## Calculated defect formation energy and density of states near the Fermi level for tantalum vacancies

Below are 13 tantalum vacancies with their defect formation energy and density of states near the Fermi level, each calculated with PBE using SIESTA.

```
crystal     crystal structure                                                      defect  defect formation energy (eV)  DOS within 0.4 eV of the Fermi level (states/eV per atom)
TaWN2                    Imm2                                Ta vacancy, cell of 31 atoms                           0.4                                                       0.26
Ti2TaVSi4                Pmm2                                Ta vacancy, cell of 31 atoms                           1.6                                                       0.62
TaWCN                    Pmm2                                Ta vacancy, cell of 31 atoms                           4.9                                                       0.22
TaNbN2                     Cm                  Ta vacancy (3-fold site), cell of 23 atoms                           4.5                                                       0.26
Ta10Si3Ge3               Fmm2  Ta vacancy (next to 2 Ge, 3 Si and 6 Ta), cell of 31 atoms                           2.7                                                       0.37
TiTaAl3Ag                Amm2                                Ta vacancy, cell of 35 atoms                           0.9                                                       0.52
ZrTaC2                 P4/mmm                                Ta vacancy, cell of 31 atoms                           5.8                                                       0.24
TiTaCN                    R3m                                Ta vacancy, cell of 27 atoms                           2.8                                                       0.28
TaN                     P-62m                  Ta vacancy (3-fold site), cell of 35 atoms                           4.5                                                       0.21
TiTaSiC3                 Imm2                                Ta vacancy, cell of 29 atoms                           4.1                                                       0.17
TaSi2                  P6_222                                Ta vacancy, cell of 26 atoms                           2.0                                                       0.30
Hf2Ta3C5                 C2/m                  Ta vacancy (site 2 of 2), cell of 29 atoms                           5.5                                                       0.23
TaGe2                  P6_222                                Ta vacancy, cell of 26 atoms                           2.0                                                       0.34
```

Where the density of states near the Fermi level is higher, the defect formation energy is mostly lower. Compare the Ta vacancy in Ta10Si3Ge3 and the Ta vacancy in TaWN2: the density of states near the Fermi level is 0.37 states/eV per atom against 0.26 states/eV per atom, the defect formation energy 2.7 eV against 0.4 eV, so the Ta vacancy in Ta10Si3Ge3 combines a higher density of states near the Fermi level with a defect formation energy that is higher.

All defects are neutral. Their energies refer to exchange of atoms with the pure elements.